Computed surface energy and mean nearest-neighbour distance of films that contain palladium

The surface energy and mean nearest-neighbour distance in the following table are calculated values. They were obtained with PET-MAD-S 1.6 in UPET for 10 films that contain palladium.

| crystal | crystal structure | film | surface energy (J/m²) | mean nearest-neighbour distance (Å) |
|---|---|---|---|---|
| YAlPd(10-10) | P-62m | 12.4 Å | 1.50 | 2.731 |
| Pd4Se(001) | P-42_1c | 8.5 Å | 1.32 | 2.455 |
| Ag3Pd(11-20) | P-6m2 | 5.6 Å | 1.25 | 2.756 |
| SrPdP(11-20) | P6_3/mmc | 4.1 Å | 1.02 | 2.531 |
| PdAs2(001) | Pa-3 | 6.1 Å | 0.82 | 2.399 |
| Pd2SiGe(100) | P2_1 | 9.8 Å | 0.78 | 2.457 |
| PdSb(10-10) | NiAs type | 7.0 Å | 0.72 | 2.688 |
| PdSe2(110) | Pa-3 | 6.6 Å | 0.56 | 2.396 |
| PdSe(11-20) | NiAs type | 3.8 Å | 0.48 | 2.501 |
| Cs2PdI6(100) | I4/mmm | 18.5 Å | 0.12 | 2.979 |

The mean nearest-neighbour distance and the surface energy vary here without any evident relation to each other. The largest mean nearest-neighbour distance in the table belongs to Cs2PdI6(100) and the smallest mean nearest-neighbour distance to PdSe2(110).